We calculate the work function and density of states near the Fermi level of 14 films with (11-20) faces that contain nitrogen. We use PBE and run the calculations in the unnamed code. The table below shows the results.

```
crystal           crystal structure                    film  work function (eV)  DOS within 0.2 eV of the Fermi level (states/eV per atom)
Ta5W2N7(11-20)                    –  10 Å, W at the surface                4.74                                                       0.41
AlGaPN(11-20)                   R3m                   5.2 Å                4.51                                                       0.36
WN(11-20)                   WC type                  14.3 Å                4.49                                                       0.52
MoN(11-20)                 P6_3/mmc                   5.7 Å                4.17                                                       0.59
WMoN2(11-20)                   P3m1                   7.3 Å                4.17                                                       0.47
HfTaNb2N4(11-20)               P3m1                   4.5 Å                3.96                                                       0.71
NbN(11-20)                NiAs type                   6.0 Å                3.81                                                       0.68
ZrTaN2(11-20)                 P-6m2                   4.6 Å                3.78                                                       0.79
TiMoN2(11-20)              P6_3/mmc                   7.2 Å                3.68                                                       0.58
Nb2CN(11-20)                   R-3m                   9.5 Å                3.68                                                       0.48
HfNbCN(11-20)                   R3m                   8.0 Å                3.43                                                       0.43
ZrTiInN(11-20)                P-6m2                   6.4 Å                3.32                                                       0.64
HfTiCN(11-20)                   R3m                   7.9 Å                3.29                                                       0.29
ZrHfCN(11-20)                   R3m                   9.8 Å                3.19                                                       0.39
```

The work function neither rises nor falls in any clear way with the density of states near the Fermi level here. HfTiCN(11-20) shows the lowest density of states near the Fermi level, 0.29 states/eV per atom. ZrTaN2(11-20) shows the highest, 0.79 states/eV per atom.